This table holds mean nearest-neighbour distance, Fermi velocity and basal-plane Drude plasma energy of 8 crystals that contain carbon, each computed with PBEsol using the unnamed code.

| crystal | structure | mean nearest-neighbour distance (Å) | mean Fermi velocity (×10⁵ m/s) | basal-plane Drude plasma energy (eV) |
|---|---|---|---|---|
| TiTaC | P3m1 | 2.135 | 2.7 | 4.344 |
| HfTiCN | R3m | 2.187 | 6.7 | 6.141 |
| HfTaCN | R3m | 2.218 | 7.8 | 7.592 |
| ZrTaCN | P4/mmm | 2.233 | 8.9 | 7.493 |
| NbWSiC | P3m1 | 2.299 | 3.0 | 3.769 |
| Zr2CN | P4/mmm | 2.305 | 8.0 | 5.948 |
| TaMoAsC | P3m1 | 2.314 | 3.1 | 2.714 |
| La2C | R-3m | 2.558 | 4.0 | 4.145 |

- HfTaCN has the highest basal-plane Drude plasma energy (7.592 eV), TaMoAsC the lowest (2.714 eV).
- As a rule, though not without exceptions, a crystal with a higher Fermi velocity also has a higher basal-plane Drude plasma energy.
- The comparison between TaMoAsC and TiTaC breaks the pattern. The Fermi velocity is 3.1 ×10⁵ m/s for TaMoAsC and 2.7 ×10⁵ m/s for TiTaC, but the basal-plane Drude plasma energy of TaMoAsC, 2.714 eV, is lower than the 4.344 eV found for TiTaC.
- Of the entries, 4 contain nitrogen. Their basal-plane Drude plasma energy averages 6.793 eV, that of the others 3.743 eV.